This table holds calculated formation energy, density and lattice parameter a for 13 crystals of space group P6_3mc that contain carbon. The method is r2SCAN, and the program is VASP 6.6.1. Unlike the other columns, mean atomic mass is taken from the formula rather than calculated.

| crystal | formation energy (eV/atom) | density (g/cm³) | mean atomic mass (u) | a (Å) |
|---|---|---|---|---|
| Ti2AlMoC2 | −0.7523 | 5.4 | 40.4 | 3.043 |
| TiRuCN | −0.4106 | 6.8 | 43.7 | 2.972 |
| NbAlWC | −0.3318 | 9.5 | 78.9 | 3.050 |
| TiSi2C3 | −0.2656 | 3.4 | 23.3 | 3.146 |
| TaC | −0.2299 | 11.5 | 96.5 | 3.412 |
| NbAlC2 | −0.1241 | 4.5 | 36.0 | 3.394 |
| VSiC2 | −0.0470 | 3.9 | 25.8 | 3.100 |
| Si3GeC2 | 0.2003 | 3.8 | 30.2 | 3.235 |
| TaSbC2 | 0.5374 | 6.9 | 81.7 | 3.391 |
| Ge3C | 0.5637 | 5.6 | 57.5 | 3.611 |
| GeSn3C2 | 0.7202 | 6.3 | 75.5 | 3.784 |
| VSbC2 | 0.7281 | 5.9 | 49.2 | 3.333 |
| GePb3C2 | 1.1345 | 8.7 | 119.7 | 3.963 |

The lattice parameter a is largest for GePb3C2, at 3.963 Å, and smallest for TiRuCN, at 2.972 Å. As formation energy rises, lattice parameter a mostly rises too. Against this tendency, the formation energy of Si3GeC2 exceeds that of TaC (0.2003 eV/atom against −0.2299 eV/atom), while its lattice parameter a is smaller: 3.235 Å against 3.412 Å. Mean lattice parameter a: 3.648 Å for the 4 crystals that contain germanium, 3.205 Å for the rest.